# Computed change in volume per atom, density of states near the Fermi level and distance to the site's neighbours of point defects in crystals that contain molybdenum

This table collects calculated change in volume per atom, density of states near the Fermi level and distance to the site's neighbours for 17 point defects in crystals that contain molybdenum. The method throughout is PBEsol, and the program is the unnamed code.

| crystal | crystal structure | defect | change in volume (%) | DOS within 0.4 eV of the Fermi level (states/eV per atom) | mean distance to neighbours (Å) |
|---|---|---|---|---|---|
| AlMo3C2 | P6_3/mmc | 25% Pb | 2.6 | 0.68 | 3.06 |
| BaMoO3 | cubic perovskite | Cs-doped, cell of 40 atoms | 0.1 | 0.36 | 2.89 |
| WMo2 | C2/m | Mn-doped, cell of 36 atoms | −0.6 | 0.62 | 2.70 |
| WMoC2 | Pmm2 | 12.5% Nb | 0.7 | 0.23 | 2.22 |
| WMoN2 | P3m1 | C-doped, cell of 36 atoms | 0.5 | 0.66 | 2.04 |
| Ga2Mo2C | P6_3/mmc | Si-doped, cell of 40 atoms | −0.2 | 0.40 | 2.83 |
| Ir3Mo | P6_3/mmc | 16.7% Nb | 0.5 | 0.57 | 2.74 |
| WMoSi4 | Imma | 16.7% Mn | −1.1 | 0.16 | 2.56 |
| Mo3Si5Ge | Fmm2 | Al-doped, cell of 27 atoms | 0.6 | 0.21 | 2.65 |
| WMo7N8 | Pmm2 | Sn-doped, cell of 32 atoms | 2.4 | 0.40 | 2.37 |
| W4Mo | R-3m | Ti-doped, cell of 35 atoms | −0.1 | 0.49 | 2.73 |
| VMoN2 | P-3m1 | C-doped, cell of 36 atoms | 0.3 | 0.42 | 2.10 |
| MoP2 | Cmc2_1 | 8.33% Ag | 1.4 | 0.23 | 2.58 |
| MoP | WC type | Au-doped, cell of 36 atoms | 1.2 | 0.38 | 2.53 |
| W2Mo3Si3 | Ibam | 16.7% Bi | 6.3 | 0.65 | 2.71 |
| NbMoN2 | P-6m2 | Sb-doped, cell of 36 atoms | 2.3 | 0.36 | 2.33 |
| Co2NiMo2 | I4/mmm | Zn-doped, cell of 25 atoms | 0.8 | 1.14 | 2.59 |

The distance to the site's neighbours ranges from 2.04 Å for C-doped WMoN2 to 3.06 Å for AlMo3C2 with 25% Pb. In this table the density of states near the Fermi level and the distance to the site's neighbours show no clear relation to each other. Averaged over the 4 crystals that contain nitrogen, the distance to the site's neighbours is 2.21 Å, compared with 2.68 Å for the rest. Although the density of states near the Fermi level of C-doped WMoN2 (0.66 states/eV per atom) is close to that of W2Mo3Si3 with 16.7% Bi (0.65 states/eV per atom), their distances to the site's neighbours are well apart, at 2.04 Å and 2.71 Å.